Using VASP with r2SCAN, the net spin moments per atom were calculated for 6 crystals that contain cobalt, and the table below gives the values. The crystal structures had been relaxed beforehand with PBEsol. The mean atomic mass in the table is not a result of the calculations but follows from the formula.

| crystal | structure | net moment per atom (μB) | mean atomic mass (u) |
|---|---|---|---|
| CrCoSn2 | P2/m | 0.89 | 87.09 |
| Fe2Co2NiPt | P4mm | 1.72 | 80.55 |
| Co3Ru | P6_3/mmc | 1.40 | 69.47 |
| SrCoO3 | cubic perovskite | 0.53 | 38.91 |
| CoO | Cmc2_1 | 0.00 | 37.47 |
| Li6CoCl8 | Fm-3m | 0.20 | 25.61 |

At one end of the range lies Fe2Co2NiPt, with a net spin moment per atom of 1.72 μB. At the other lies CoO, with 0.00 μB. Where the mean atomic mass is higher, the net spin moment per atom is mostly larger too. Compared with Fe2Co2NiPt, CrCoSn2 has the higher mean atomic mass (87.09 u against 80.55 u). Even so, its net spin moment per atom is smaller: 0.89 μB against 1.72 μB.